We ran PET-OMAD-S calculations in UPET for 15 crystals of space group Cm. The table shows the resulting Poisson's ratio, Debye temperature and Young's modulus.

| crystal | Poisson's ratio | elastic Debye temperature (K) | Young's modulus (GPa) |
|---|---|---|---|
| AlB3N4 | 0.21 | 1356.7 | 516.13 |
| B4AsP3 | 0.18 | 843.1 | 297.11 |
| YScB4N6 | 0.29 | 796.4 | 266.45 |
| MgAl4GeN6 | 0.26 | 790.0 | 258.55 |
| Sc5AlN6 | 0.30 | 648.9 | 197.82 |
| Ti3Mo3Si5 | 0.32 | 458.7 | 175.30 |
| YAl2InN4 | 0.37 | 402.6 | 108.06 |
| Ga3InAsN3 | 0.29 | 359.1 | 109.18 |
| Mg5HgSe2S4 | 0.37 | 238.3 | 40.32 |
| Al2In6Sb7As | 0.30 | 206.8 | 54.66 |
| Cd5SeS4 | 0.38 | 203.2 | 43.76 |
| Ge7Sn3Pb2 | 0.31 | 199.4 | 54.31 |
| In7Sb4As3 | 0.30 | 199.3 | 53.12 |
| CdPbSe2 | 0.32 | 194.6 | 60.87 |
| ZnCdHgSe3 | 0.35 | 189.3 | 49.46 |

- Cd5SeS4 has the highest Poisson's ratio here (0.38). B4AsP3 has the lowest (0.18).
- The Young's modulus and the Poisson's ratio tend to move in opposite directions.
- An example against the trend: YAl2InN4 has a Young's modulus of 108.06 GPa, In7Sb4As3 one of 53.12 GPa. The Poisson's ratio of YAl2InN4 is 0.37, which is higher than 0.30 for In7Sb4As3.
- The 3 crystals that contain boron have a mean Poisson's ratio of 0.23. The others average 0.32.